The bulk modulus and elastic constant C33 of 14 crystals of three elements in this table come from r2SCAN calculations in the unnamed plane-wave code.

```
crystal             bulk modulus (GPa)  C33 (GPa)
Al3PN2 (P3m1)                   138.28      344.8
NbMoSi (P3m1)                   175.10      262.0
Al2RhMo (P4/mmm)                193.56      331.7
Ca3MgO4 (P4/mmm)                122.10      242.1
TiMnF6 (R-3)                     14.42       63.1
MgBi2O6 (P4_2/mnm)              141.27      294.2
Ga3AlAs4 (P-4m2)                 73.44      116.8
Hf2Ni3S2 (R-3m)                 146.94      291.6
ThRu2Ge2 (I4/mmm)               162.92      252.1
TiNbSi (P3m1)                   127.26      226.9
In2CdSe4 (I-4)                   29.97       43.8
Al5Sb4As (I-4)                   59.08       91.3
Nb2RuMo (P4/mmm)                238.05      431.9
TaCo6W (P-6m2)                  291.89      551.4
```

A higher elastic constant C33 is mostly found in crystals whose bulk modulus is higher. An exception: NbMoSi has a higher bulk modulus than Al3PN2 (175.10 GPa against 138.28 GPa), while its elastic constant C33 is lower (262.0 GPa against 344.8 GPa). A further exception: ThRu2Ge2 has a higher bulk modulus than MgBi2O6, 162.92 GPa against 141.27 GPa, but its elastic constant C33 is lower, 252.1 GPa against 294.2 GPa.